### Calculated mean nearest-neighbour distance, density and formation energy of crystals that contain magnesium

Calculations with PET-OMAD-S in UPET 0.3.1 yield the mean nearest-neighbour distance, density and formation energy of 15 crystals that contain magnesium, which the table collects.

```
crystal         structure  mean nearest-neighbour distance (Å)  density (g/cm³)  formation energy (eV/atom)
MgCdTe2             P-4m2                               2.7926             4.82                       −0.60
CaMg2              I4/mmm                               3.1900             1.78                       −0.06
MgAl                 R-3m                               2.9786             2.25                        0.04
SrMg2                Cmcm                               3.2440             2.44                       −0.03
MgCd4SeS4           I-4m2                               2.5141             4.54                       −0.77
LuMg3Sc2            P-3m1                               3.0991             4.00                       −0.01
SrMg2ZnIn            I4mm                               2.8789             4.16                       −0.23
MgZnCdS3             P3m1                               2.3975             3.73                       −0.94
Mg5Au                 R32                               3.0074             4.47                       −0.19
MgTlCl3          P6_3/mmc                               2.6671             4.49                       −1.53
MgHgTe2             I-42d                               2.7953             5.87                       −0.47
MgPb3Se2S2             Cm                               2.7886             7.21                       −0.72
Mg4AgAu3Sb4         P-43m                               2.7794             7.90                       −0.39
Mg2Sn        antifluorite                               2.9175             3.63                       −0.22
MgSiSb2             I-42d                               2.6362             4.12                       −0.02
```

No crystal here exceeds SrMg2 in mean nearest-neighbour distance, and none falls below MgZnCdS3. Crystals with a larger mean nearest-neighbour distance tend to have a higher formation energy as well, though not without exception. SrMg2ZnIn and MgSiSb2 go against this tendency: SrMg2ZnIn has the larger mean nearest-neighbour distance of the two (2.8789 Å against 2.6362 Å), yet its formation energy, −0.23 eV/atom, is lower than that of MgSiSb2, −0.02 eV/atom.